Screening results: band gaps for crystals of space group C2/c

This table brings together the band gaps of 9 crystals of space group C2/c. The numbers come from calculations with LDA in Quantum ESPRESSO. The geometries used here come from an earlier relaxation with PBEsol. The mean atomic mass listed for each crystal is fixed by its formula and is not an outcome of the calculations.

| crystal | band gap (eV) | mean atomic mass (u) |
|---|---|---|
| ZrHf3N4 | 0.000 | 85.34 |
| CsSbO2 | 2.343 | 71.67 |
| SbO2 | 2.228 | 51.25 |
| TiSiGe | 0.000 | 49.53 |
| CdSe2O5 | 2.963 | 43.79 |
| MgSe2O5 | 3.246 | 32.78 |
| MgGeO3 | 2.421 | 28.99 |
| NaLiV2O6 | 3.061 | 22.78 |
| MgSiO3 | 4.550 | 20.08 |

There is a general tendency for a larger band gap to come with a lower mean atomic mass, with some exceptions. Compare CsSbO2 with TiSiGe: the band gap is larger for CsSbO2 (2.343 eV against 0.000 eV), while the mean atomic mass is higher (71.67 u against 49.53 u). The mean band gap is 3.406 eV among the 3 crystals that contain magnesium and 1.766 eV among the rest. LDA tends to underestimate band gaps compared with measurement.